# Substitution energy, distance to the site's neighbours and change in volume per atom across a set of zirconium-doped crystals

For 8 zirconium-doped crystals we list here the substitution energy, distance to the site's neighbours and change in volume per atom, which were obtained from calculations with PBE, carried out in VASP.

```
crystal   crystal structure                      defect  substitution energy (eV)  mean distance to neighbours (Å)  change in volume (%)
TaCo2           cubic Laves  Zr-doped, cell of 24 atoms                    −0.154                            2.860                  1.06
Ta3Sn                 Pm-3n  Zr-doped, cell of 32 atoms                    −0.085                            3.128                  0.72
Ta2NbSi6               C222  Zr-doped, cell of 36 atoms                     0.082                            2.748                  0.96
HfRh3            Cu3Au type  Zr-doped, cell of 32 atoms                     0.199                            2.797                  0.15
HfTaNbC3              P-3m1  Zr-doped, cell of 36 atoms                     0.226                            2.314                  0.22
KNbO3                   R3m  Zr-doped, cell of 35 atoms                     0.378                            2.053                  0.98
TiCo6W               P4/mmm  Zr-doped, cell of 32 atoms                     0.529                            2.603                  1.47
K2TaNbO6               Pmm2  Zr-doped, cell of 40 atoms                     0.793                            2.109                  1.65
```

A tendency can be seen between the two properties, in that a larger distance to the site's neighbours usually comes with a lower substitution energy. The tendency does not hold everywhere. Compared with Zr-doped TaCo2, Zr-doped Ta3Sn has the larger distance to the site's neighbours (3.128 Å against 2.860 Å) but a substitution energy that is higher, −0.085 eV against −0.154 eV.

Only neutral defects are treated, and each energy is for atoms exchanged with the pure elements.